# Calculated density and volume per atom for crystals of space group C2/m that contain carbon

The table below covers 15 crystals of space group C2/m that contain carbon. Its columns give the density and volume per atom. None of these values was measured. They come from PBE calculations in VASP. No calculation is behind the mean atomic mass. You can read it off the formula.

| crystal | density (g/cm³) | volume per atom (Å³) | mean atomic mass (u) |
|---|---|---|---|
| B5C2 | 2.7 | 6.9 | 11.15 |
| Ti2C5 | 3.7 | 10.1 | 22.26 |
| Al3C2 | 3.0 | 11.5 | 20.99 |
| Ti4C3 | 4.7 | 11.6 | 32.50 |
| MgScC2N2 | 2.9 | 11.7 | 20.22 |
| ZrTa2C2 | 11.7 | 13.6 | 95.43 |
| Be4Ga2C | 3.1 | 14.3 | 26.79 |
| Si3C4 | 2.1 | 14.9 | 18.90 |
| Hf3C2 | 12.4 | 15.0 | 111.90 |
| Zr2C | 6.2 | 17.3 | 64.82 |
| Tm2MgC2 | 7.3 | 17.6 | 77.24 |
| In2C | 7.3 | 18.3 | 80.55 |
| P3C | 2.0 | 21.4 | 26.23 |
| Ca2Mg3C2 | 1.8 | 23.0 | 25.30 |
| C2Cl3 | 1.6 | 27.1 | 26.07 |

Compare the mean atomic mass with the density. On the whole, a higher mean atomic mass comes with a higher density. Compare P3C with Al3C2. The mean atomic mass is 26.23 u for P3C and 20.99 u for Al3C2. By the tendency, you would expect the opposite of what we find: the density of P3C is lower, 2.0 g/cm³ against 3.0 g/cm³. Look at the volume per atom: 21.4 Å³ for P3C and 11.5 Å³ for Al3C2. The atoms of P3C are heavier, but they are spread over more room. Since density is mean atomic mass divided by volume per atom, P3C comes out less dense. The highest density belongs to Hf3C2 (12.4 g/cm³). The lowest density belongs to C2Cl3 (1.6 g/cm³).